The maximum atomic spin moment and maximum gap near the Fermi level of point defects in crystals that contain oxygen from calculation

Calculations with PBE in VASP gave the maximum atomic spin moment and maximum gap near the Fermi level for 8 point defects in crystals that contain oxygen, which are tabulated below.

```
crystal    crystal structure                                                                 defect  max. spin moment of an atom (μB)  max. gap near the Fermi level (eV)
Lu2TaNbO8                 P2                                              P-doped, cell of 24 atoms                             0.311                                 1.5
In2O3                   Ia-3                             In vacancy (site 2 of 2), cell of 39 atoms                             0.265                                 1.0
HfO2                  Pca2_1                                              P-doped, cell of 24 atoms                             0.318                                 1.8
Ba2MnO3                 C2/c                                           Mn vacancy, cell of 23 atoms                             3.977                                 0.4
YTaO4                   P2_1                                       Y interstitial, cell of 25 atoms                             0.342                                 2.0
BaTiO3                  Cmm2  Ti vacancy, +2.4% biaxial strain in the (110) plane, cell of 29 atoms                             0.446                                 2.2
HfSn3O8                 C2/m                                                                4.17% N                             0.590                                 1.1
KNb2CuO6                 R32                                           Cu vacancy, cell of 39 atoms                             0.271                                 1.1
```

The largest maximum gap near the Fermi level in the table was found for the Ti vacancy in BaTiO3, at 2.2 eV, and the smallest for the Mn vacancy in Ba2MnO3, at 0.4 eV. The maximum gap near the Fermi level and the maximum atomic spin moment did not follow each other in any evident way.